Summary of band gap and mean nearest-neighbour distance for sheets that contain antimony

Listed below are 18 sheets that contain antimony together with their band gap and mean nearest-neighbour distance. These values were obtained from PBE calculations in GPAW.

| crystal | band gap (eV) | mean nearest-neighbour distance (Å) |
|---|---|---|
| Bi5SbTe9 | 0.86 | 3.0864 |
| AlBi2SbTe6 | 0.68 | 2.9276 |
| InSb3Te4Se2 | 0.52 | 2.9095 |
| BiSbIBr5 | 2.48 | 2.8767 |
| Sb4Te2Se3S | 0.47 | 2.8687 |
| CoSb2Te4 | 0.00 | 2.8414 |
| MnSb2Te2Se2 | 0.43 | 2.8349 |
| Sc3SbAs2Te6Se3 | 0.65 | 2.8199 |
| GeSb2Se4 | 0.00 | 2.7881 |
| VSbTe4 | 0.00 | 2.7653 |
| Bi2Sb2TeSeS4 | 0.73 | 2.7484 |
| ScSbSe3 | 1.15 | 2.7394 |
| BiSb3Te2SeS3 | 1.06 | 2.7208 |
| PbSbPCl | 0.00 | 2.7157 |
| BiSb3Te2S4 | 1.07 | 2.7046 |
| ScSbS3 | 1.42 | 2.6108 |
| VSbSe4 | 0.00 | 2.5689 |
| VSbS4 | 0.00 | 2.4188 |

Of the crystals in the table, Bi5SbTe9 has the largest mean nearest-neighbour distance, at 3.0864 Å, and VSbS4 has the smallest, at 2.4188 Å. From these data, no systematic connection between band gap and mean nearest-neighbour distance can be identified.